**Computed volume per atom and elastic constant C12 of crystals that contain oxygen**

The chgnet package was used to compute the volume per atom and elastic constant C12 of 8 crystals that contain oxygen with CHGNet 0.3.0. The table collects the results.

```
crystal,volume per atom (Å³),C12 (GPa)
Ba2PbO4 (I4/mmm),18.46,43.8
V3GeS4O (P-6m2),17.49,58.6
SrZrO3 (cubic perovskite),14.80,81.2
MgSnO3 (cubic perovskite),13.08,142.0
MgTaO3 (cubic perovskite),12.88,105.1
HfO2 (P4_2/mnm),12.72,188.7
Sr2VGaO6 (Fm-3m),11.84,109.2
ZnCdCo4O8 (F-43m),10.44,106.8
```

The volume per atom ranges from 10.44 Å³ for ZnCdCo4O8 up to 18.46 Å³ for Ba2PbO4. The volume per atom and the elastic constant C12 tend to move in opposite directions. Where the volume per atom is larger, the elastic constant C12 is usually lower. Not every crystal fits. MgSnO3 has a larger volume per atom than ZnCdCo4O8, 13.08 Å³ against 10.44 Å³. Yet its elastic constant C12 is higher, 142.0 GPa against 106.8 GPa. By volume per atom, MgTaO3 and HfO2 are almost twins, at 12.88 Å³ and 12.72 Å³. By elastic constant C12 they are not. It is 105.1 GPa for MgTaO3 and 188.7 GPa for HfO2.